**Calculated minimum direct gap, ionisation energy and electron affinity of films with (11-20) faces**

For 16 films with (11-20) faces, we calculated the minimum direct gap, ionisation energy and electron affinity with rev-vdW-DF2, using CP2K 2026.2, and collect the results in the following table. We did not relax the structures again. They had already been relaxed with PBEsol.

| crystal | crystal structure | film | minimum direct gap (eV) | ionisation energy (eV) | electron affinity (eV) |
|---|---|---|---|---|---|
| NaTaO3(11-20) | R3c | 5.5 Å | 4.0 | 6.0 | 2.052 |
| ZnSnSbAs(11-20) | R3m | 10.6 Å | 0.4 | 4.9 | 4.542 |
| Al2AsP(11-20) | R3m | 9.9 Å | 1.3 | 5.7 | 4.799 |
| MgSnN2(11-20) | P3m1 | 6.8 Å | 0.5 | 5.4 | 4.935 |
| Al2SbAs(11-20) | P3m1 | 8.4 Å | 1.4 | 5.2 | 3.829 |
| Al2GaAs2P(11-20) | P3m1 | 5.9 Å | 0.4 | 5.5 | 5.166 |
| Zn3CdHgS5(11-20) | R3m | 5.9 Å | 1.8 | 5.9 | 4.107 |
| SiGe3Sn2(11-20) | P3m1 | 4.2 Å, H-capped | 2.1 | 5.1 | 3.294 |
| Pb3SeS2(11-20) | P-3m1 | 4.2 Å | 1.8 | 4.8 | 3.183 |
| Cd2SeS(11-20) | R3m | 4.2 Å | 2.0 | 6.0 | 3.974 |
| Al3InSb3As(11-20) | R3m | 13.0 Å | 0.4 | 4.8 | 4.426 |
| In5As2P3(11-20) | R3m | 8.4 Å | 1.1 | 5.2 | 4.177 |
| CaScTlN2(11-20) | R3m | 5.1 Å | 1.1 | 3.9 | 2.862 |
| CdHgTeSe(11-20) | R3m | 8.9 Å | 0.8 | 5.3 | 4.525 |
| Zn3Hg2S5(11-20) | R3m | 3.9 Å | 2.0 | 5.9 | 3.954 |
| Ga3AlN4(11-20) | P3m1 | 4.7 Å | 1.4 | 5.7 | 4.360 |

In most cases, a larger minimum direct gap goes together with a smaller electron affinity. A comparison of Zn3CdHgS5(11-20) with CaScTlN2(11-20) runs against this tendency: Zn3CdHgS5(11-20) has a larger minimum direct gap (1.8 eV against 1.1 eV), and yet its electron affinity, 4.107 eV, is larger than the 2.862 eV of CaScTlN2(11-20). The tendency is broken again by Al2AsP(11-20) and Al3InSb3As(11-20). For Al2AsP(11-20) we find a larger minimum direct gap than for Al3InSb3As(11-20), namely 1.3 eV against 0.4 eV, and yet an electron affinity of 4.799 eV, which is larger than the 4.426 eV found for Al3InSb3As(11-20). If the table is split into the 6 crystals that contain arsenic and the others, the mean minimum direct gap is 0.8 eV for the first group and 1.8 eV for the second.